## Change in volume per atom and distance to the site's neighbours of point defects in crystals that contain phosphorus

This table covers 7 point defects in crystals that contain phosphorus. Listed are change in volume per atom and distance to the site's neighbours, calculated at the PBE+D3 level with GPAW.

| crystal | crystal structure | defect | change in volume (%) | mean distance to neighbours (Å) |
|---|---|---|---|---|
| Al2PN | R3m | 12.5% Si | −1.6 | 1.836 |
| Ga2AsP | R3m | 14.3% Te | 2.8 | 2.691 |
| GaP | zinc blende | Pb-doped, cell of 32 atoms | 2.8 | 2.660 |
| Ga4AsP3 | R-3m | Se-doped, cell of 32 atoms | 0.6 | 2.537 |
| Al2AsP | Cm | 25% Te, −3.6% biaxial strain in the (11-20) plane | 2.6 | 2.644 |
| AlP | zinc blende | Ge-doped, cell of 32 atoms | 1.1 | 2.449 |
| GaAlP2 | R3m | 25% Ge | 0.7 | 2.422 |

Ga2AsP with 14.3% Te has the largest distance to the site's neighbours, 2.691 Å, and Al2PN with 12.5% Si the smallest, 1.836 Å. The table shows a tendency for distance to the site's neighbours to be larger where change in volume per atom is larger. Ge-doped AlP and Se-doped Ga4AsP3 run against this tendency. Ge-doped AlP has the larger change in volume per atom, 1.1 % against 0.6 %, yet its distance to the site's neighbours is smaller: 2.449 Å against 2.537 Å.